Table of substitution energy and maximum gap near the Fermi level across nickel-doped crystals

This memo covers 11 nickel-doped crystals. Their substitution energy and maximum gap near the Fermi level come from PBEsol calculations run in Quantum ESPRESSO and are given in the table that follows.

```json
[
  {"crystal": "Rh2O3", "crystal structure": "R-3c", "defect": "Ni-doped, cell of 40 atoms", "substitution energy (eV)": -0.3, "max. gap near the Fermi level (eV)": 0.4},
  {"crystal": "ZrO2", "crystal structure": "P2_1/c", "defect": "Ni-doped, cell of 24 atoms", "substitution energy (eV)": 10.1, "max. gap near the Fermi level (eV)": 2.3},
  {"crystal": "MgZnO2", "crystal structure": "P3m1", "defect": "Ni-doped, cell of 36 atoms", "substitution energy (eV)": 2.6, "max. gap near the Fermi level (eV)": 0.7},
  {"crystal": "ZnGa4CdO8", "crystal structure": "F-43m", "defect": "Ni-doped, cell of 28 atoms", "substitution energy (eV)": 3.1, "max. gap near the Fermi level (eV)": 0.6},
  {"crystal": "SrTiO3", "crystal structure": "cubic perovskite", "defect": "Ni-doped, cell of 35 atoms", "substitution energy (eV)": 7.9, "max. gap near the Fermi level (eV)": 1.1},
  {"crystal": "BaSnO3", "crystal structure": "cubic perovskite", "defect": "Ni-doped, cell of 35 atoms", "substitution energy (eV)": 4.4, "max. gap near the Fermi level (eV)": 0.7},
  {"crystal": "MgZnAl4S8", "crystal structure": "F-43m", "defect": "Ni-doped, cell of 28 atoms", "substitution energy (eV)": 2.6, "max. gap near the Fermi level (eV)": 0.5},
  {"crystal": "PtP2", "crystal structure": "Pa-3", "defect": "Ni-doped, cell of 24 atoms", "substitution energy (eV)": 1.2, "max. gap near the Fermi level (eV)": 0.5},
  {"crystal": "Li2TaNbO6", "crystal structure": "R3", "defect": "Ni-doped, cell of 40 atoms", "substitution energy (eV)": 4.2, "max. gap near the Fermi level (eV)": 1.0},
  {"crystal": "KMnF3", "crystal structure": "cubic perovskite", "defect": "Ni-doped, cell of 40 atoms", "substitution energy (eV)": 1.7, "max. gap near the Fermi level (eV)": 1.1},
  {"crystal": "BaSrTi2O6", "crystal structure": "R3m", "defect": "Ni-doped, cell of 40 atoms", "substitution energy (eV)": 8.4, "max. gap near the Fermi level (eV)": 0.7}
]
```

Of the crystals listed, Ni-doped ZrO2 has the largest maximum gap near the Fermi level (2.3 eV) and Ni-doped Rh2O3 has the smallest maximum gap near the Fermi level (0.4 eV). The table shows a positive tendency between substitution energy and maximum gap near the Fermi level. A higher substitution energy mostly comes with a larger maximum gap near the Fermi level. When Ni-doped BaSnO3 and Ni-doped KMnF3 are compared, the tendency is reversed: Ni-doped BaSnO3 has the higher substitution energy, 4.4 eV against 1.7 eV, yet its maximum gap near the Fermi level is smaller, 0.7 eV against 1.1 eV. Ni-doped BaSrTi2O6 and Ni-doped Li2TaNbO6 form a further exception. Ni-doped BaSrTi2O6 has 8.4 eV for its substitution energy and Ni-doped Li2TaNbO6 has 4.2 eV, so the substitution energy of Ni-doped BaSrTi2O6 is higher. Even so, Ni-doped BaSrTi2O6 has a maximum gap near the Fermi level of 0.7 eV, which is smaller than the 1.0 eV of Ni-doped Li2TaNbO6. All defects here are neutral. Their energies refer to atoms exchanged with the pure elements.